### Crystals of space group P6_222, density, volume per atom and formation energy

For 6 crystals of space group P6_222, density, volume per atom and formation energy were calculated with PET-MAD-S 1.6 in UPET, and the table gives the results. Mean atomic mass needs no calculation and is derived from the formula.

| crystal | density (g/cm³) | volume per atom (Å³) | formation energy (eV/atom) | mean atomic mass (u) |
|---|---|---|---|---|
| VSi2 | 4.79 | 12.37 | −0.4617 | 35.7 |
| MoC2 | 7.50 | 8.85 | 1.2298 | 40.0 |
| NbSi2 | 5.70 | 14.48 | −0.5341 | 49.7 |
| TaSi2 | 9.23 | 14.23 | −0.4603 | 79.0 |
| MoSn2 | 9.53 | 19.36 | 0.2180 | 111.1 |
| HfSn2 | 10.38 | 22.18 | −0.2691 | 138.6 |

HfSn2 has the largest volume per atom in the table, 22.18 Å³. The smallest belongs to MoC2, with 8.85 Å³. As a rule, though not in every case, the crystals with a larger volume per atom also have a higher mean atomic mass.

An exception is VSi2. Its volume per atom, 12.37 Å³, is larger than that of MoC2, 8.85 Å³, but its mean atomic mass, 35.7 u, is lower than the 40.0 u of MoC2. The volume per atom shows no steady trend along VSi2 12.37 Å³, NbSi2 14.48 Å³, TaSi2 14.23 Å³, where a single element is replaced by the next one down its group.